**Computed density, lattice parameter a and band gap of selected crystals of space group R3m that contain selenium**

For 9 crystals of space group R3m that contain selenium, the density, lattice parameter a and band gap were calculated with r2SCAN+D4 using VASP. The results are given in the table. The mean atomic mass in the table is determined by the composition alone and is not an output of the calculations.

```
crystal       density (g/cm³)  a (Å)  band gap (eV)  mean atomic mass (u)
Mg4CdSe2S3                3.2  4.101           2.81                  46.4
ZnCdSe2                   5.5  4.142           1.21                  83.9
CdHgSeS                   6.5  4.252           0.19                 106.0
Cd2TeSe                   5.7  4.474           0.65                 107.8
ZnCdSeS                   5.0  4.062           1.67                  72.2
Hg4Te3Se                  7.8  4.568           0.00                 158.0
ZnCd2HgSe2S2              5.8  4.150           0.55                  89.1
BiSbTe2Se                 6.9  4.256           0.39                 133.0
GaSbTe2Se                 6.2  4.064           0.00                 105.1
```

- Crystals with a higher mean atomic mass tend to have a larger lattice parameter a, although not without exception.
- GaSbTe2Se and ZnCdSe2 do not follow this trend. GaSbTe2Se has the higher mean atomic mass (105.1 u against 83.9 u), but its lattice parameter a is smaller (4.064 Å against 4.142 Å).
- Among the listed crystals, the lattice parameter a is largest for Hg4Te3Se (4.568 Å) and smallest for ZnCdSeS (4.062 Å).